## Computed lattice parameter c, mean nearest-neighbour distance and formation energy for crystals of space group Cmcm that contain silver

Using PBEsol in SIESTA, we calculated the lattice parameter c, mean nearest-neighbour distance and formation energy of 6 crystals of space group Cmcm that contain silver, and the results are collected in the table below.

```
crystal   c (Å)  mean nearest-neighbour distance (Å)  formation energy (eV/atom)
YAg      4.7218                                2.981                       −0.32
CaAg     4.5522                                2.972                       −0.28
MgAg     4.5791                                2.805                       −0.18
LiAg     4.5568                                2.642                       −0.13
AgAu2Sn  4.9427                                2.872                       −0.08
AgAuO2   5.9953                                2.131                        0.03
```

AgAuO2 has the highest formation energy in the table, 0.03 eV/atom, and YAg the lowest formation energy, −0.32 eV/atom. A higher formation energy tends to go with a smaller mean nearest-neighbour distance in this table. The trend is not without exceptions. The formation energy of AgAu2Sn is higher than that of MgAg, −0.08 eV/atom compared with −0.18 eV/atom, but the mean nearest-neighbour distance of AgAu2Sn is larger: 2.872 Å against 2.805 Å.